The table lists the Fermi velocity and density of states near the Fermi level of 9 crystals of space group Fm-3m, calculated with PBE in FLEUR MaX-R8.1. All structures were relaxed with PBEsol before these calculations. We obtain the mean atomic mass from the formula, not from the calculations.

```
crystal	mean Fermi velocity (×10⁵ m/s)	mean atomic mass (u)	DOS within 0.2 eV of the Fermi level (states/eV per atom)
Mn3Ga	1.499	58.6	1.23
Ti3Ga	2.150	53.3	1.16
GaFe3	2.617	59.3	0.82
Ca3In	4.064	58.8	0.69
PdPt3	4.695	172.9	0.95
Li3Ge	7.576	23.4	0.33
Li3Hg	8.057	55.4	0.41
Li3Pb	8.398	57.0	0.32
In3Sb	10.576	116.6	0.49
```

Mn3Ga has the highest density of states near the Fermi level in the table, 1.23 states/eV per atom, and Li3Pb the lowest, 0.32 states/eV per atom. Crystals with a higher density of states near the Fermi level mostly have a lower Fermi velocity. Compare In3Sb with Li3Ge: In3Sb has the higher density of states near the Fermi level (0.49 states/eV per atom versus 0.33 states/eV per atom) but the higher Fermi velocity (10.576 ×10⁵ m/s versus 7.576 ×10⁵ m/s). The mean density of states near the Fermi level is 1.07 states/eV per atom for the 3 crystals that contain gallium and 0.53 states/eV per atom for all others.